This table collects calculated values for 15 crystals of space group R3m that contain nitrogen. The properties shown are effective electron mass and band gap, and every value comes from PBEsol calculations in SIESTA 5.4.2.

```
crystal     electron mass (mₑ)  band gap (eV)
AlGa3InN5                 0.14          0.791
SrCaNCl                   0.61          2.123
GaBN2                     0.43          2.781
Sc3GaIn3N7                0.32          0.551
Ga4InN5                   0.10          0.614
In2BrN                    0.09          0.580
YSc2In2N5                 0.53          1.180
YSc2Ga2N5                 0.41          0.775
ZrGe2N4                   0.14          0.880
Sc4In3N7                  0.48          0.756
InBN2                     0.17          0.864
Sc2GaIn2N5                0.43          1.648
ScBN2                     1.22          2.492
NaCNO                     0.62          4.418
Ge2SnN4                   0.14          0.973
```

The effective electron mass and the band gap tend to go together here. In most cases, a crystal whose effective electron mass is larger also has a band gap that is larger, although there can be exceptions. We can see an exception when we compare Sc4In3N7 with Ge2SnN4. Sc4In3N7 has the larger effective electron mass (0.48 mₑ against 0.14 mₑ), and yet its band gap of 0.756 eV is smaller than the 0.973 eV of Ge2SnN4. Let us look at one more case that does not follow the pattern. For Sc3GaIn3N7 the effective electron mass is 0.32 mₑ and for AlGa3InN5 it is 0.14 mₑ, so Sc3GaIn3N7 has the larger effective electron mass. Even so, its band gap of 0.551 eV is smaller than the value of 0.791 eV for AlGa3InN5. It is worth keeping in mind that these calculations do not show whether every crystal here can be made. Some are known only on paper.